The table below gives the gap between filled and empty levels and distance to the site's neighbours of 12 point defects in crystals that contain lead. All values were calculated with HSE06 in the unnamed code.

```
crystal,crystal structure,defect,gap between filled and empty levels (eV),mean distance to neighbours (Å)
CaHf2PbO6,Imm2,"Sr-doped, cell of 40 atoms",4.521,2.558
PbTiO3,P4mm,8.33% V,3.229,1.901
HfPbO3,R3c,"Ag-doped, cell of 30 atoms",0.964,2.672
Ti3PbO7,P2_1/m,"Ag-doped, cell of 44 atoms",0.940,2.270
PbS,rock salt,6.25% Mg,0.830,2.769
SnPb3Se4,Pmn2_1,"Ge-doped, cell of 32 atoms",0.243,3.014
PbO2,rutile,3.12% C,0.139,2.273
Mg3Pb4Se4S3,R3m,"As-doped, cell of 42 atoms",0.000,2.851
PbSe2,I4/mcm,"P-doped, cell of 24 atoms",0.000,2.261
Pb7Se2S5,P-1,"Al-doped, cell of 28 atoms",0.000,2.762
K2Ge2Pb2O7,P-3,"Ba-doped, cell of 39 atoms",0.000,2.763
Pb3O4,Pbam,"Al-doped, cell of 28 atoms",0.000,1.993
```

The distance to the site's neighbours ranges from 1.901 Å for PbTiO3 with 8.33% V to 3.014 Å for Ge-doped SnPb3Se4. The distance to the site's neighbours does not follow the gap between filled and empty levels in any clear way here. If we separate the 7 crystals that contain oxygen from the rest, their mean distance to the site's neighbours is 2.347 Å, against 2.731 Å for the rest.